For 8 films with (10-10) faces that contain oxygen, UPET calculations at the PET-OMAD-S level give the surface energy and mean nearest-neighbour distance shown below.

| crystal | crystal structure | film | surface energy (J/m²) | mean nearest-neighbour distance (Å) |
|---|---|---|---|---|
| MgO(10-10) | P6_3/mmc | 12.1 Å | 1.167 | 1.9966 |
| AlInO3(10-10) | P6_3/mmc | 5.6 Å | 0.950 | 1.8961 |
| ZnO(10-10) | wurtzite | 5.6 Å | 0.917 | 1.8731 |
| Al2GaInO6(10-10) | P-3m1 | 5.4 Å | 1.003 | 1.8659 |
| InCuO2(10-10) | R-3m | 5.8 Å | 1.316 | 1.8574 |
| WTeO6(10-10) | R-3 | 7.3 Å | 0.864 | 1.8392 |
| AlCuO2(10-10) | P6_3/mmc | 4.9 Å | 0.974 | 1.8337 |
| CuRhO2(10-10) | R-3m | 4.4 Å | 1.098 | 1.8270 |

The mean nearest-neighbour distance is largest for MgO(10-10), at 1.9966 Å, and smallest for CuRhO2(10-10), at 1.8270 Å. Here mean nearest-neighbour distance says little about surface energy.